### Defect formation energy and maximum atomic spin moment of point defects in crystals that contain indium

This data set contains 6 point defects in crystals that contain indium. For each, Quantum ESPRESSO 7.5 with PBEsol provides the calculated defect formation energy and maximum atomic spin moment.

| crystal | crystal structure | defect | defect formation energy (eV) | max. spin moment of an atom (μB) |
|---|---|---|---|---|
| ScGa2InO6 | R3 | Ga vacancy (site 1 of 2), cell of 39 atoms | 8.92 | 0.35 |
| GaInN2 | Cm | Ga vacancy (site 1 of 3), cell of 35 atoms | 7.45 | 0.46 |
| Al5InN6 | P2/m | Al vacancy (site 2 of 3), cell of 23 atoms | 7.13 | 0.14 |
| In6As5P | P3m1 | In vacancy (site 1 of 6), cell of 35 atoms | 3.87 | 0.14 |
| GaIn5P6 | P3m1 | Ga-on-P antisite (site 1 of 6), cell of 36 atoms | 2.11 | 0.00 |
| GaIn2SbP2 | P3m1 | In vacancy (next to 1 P and 3 Sb), cell of 23 atoms | 1.04 | 0.10 |

As a rule, though not without exceptions, the maximum atomic spin moment is larger where the defect formation energy is higher. The Ga vacancy in ScGa2InO6 and the Ga vacancy in GaInN2 run against this tendency: the Ga vacancy in ScGa2InO6 has the higher defect formation energy (8.92 eV against 7.45 eV), yet its maximum atomic spin moment is smaller (0.35 μB against 0.46 μB).